This screening covered 9 point defects in crystals that contain scandium. Their maximum shift of a host atom, defect formation energy and outward shift of the neighbours were computed with PBE in the unnamed code and are collected in the table.

```
crystal	crystal structure	defect	max. shift of a host atom (Å)	defect formation energy (eV)	mean outward shift of neighbours (Å)
Sc3Al2InSb6	P4mm	Al vacancy (site 1 of 2), cell of 47 atoms	0.23	0.32	0.143
YSc2Al3N6	Cm	Al vacancy (6-fold site), cell of 23 atoms	0.68	5.24	0.191
Sr2ScVO6	I4/m	O vacancy (6-fold site), cell of 29 atoms	0.45	3.65	0.200
ScBAs2	Cm	Sc vacancy (12-fold site), cell of 35 atoms	0.16	3.37	0.019
ScInO3	P6_3/mmc	Sc-on-In antisite, cell of 30 atoms	0.05	-4.53	-0.049
Sc2InN3	Immm	Sc vacancy, cell of 29 atoms	0.18	8.79	0.171
Sc3Al2GaN6	R3	Sc vacancy, cell of 23 atoms	0.19	9.63	0.057
Sc3AlN4	C2/m	Al vacancy, cell of 31 atoms	0.19	7.30	0.183
Sc3GaO6	R-3	Sc-on-Ga antisite, cell of 40 atoms	0.07	-4.37	0.061
```

The largest outward shift of the neighbours in the table, 0.200 Å, is found for the O vacancy in Sr2ScVO6. At the other end, the Sc-on-In antisite in ScInO3 has the smallest outward shift of the neighbours, -0.049 Å. There is a general trend for the maximum shift of a host atom and the outward shift of the neighbours to rise together, although it does not hold for every crystal.

The Al vacancy in Sc3Al2InSb6 goes against the trend when set beside the Al vacancy in Sc3AlN4. Its maximum shift of a host atom is larger, 0.23 Å against 0.19 Å, while its outward shift of the neighbours is smaller, 0.143 Å against 0.183 Å. Averaged over the 4 crystals that contain nitrogen, the outward shift of the neighbours is 0.150 Å. For the remaining crystals the mean is 0.075 Å.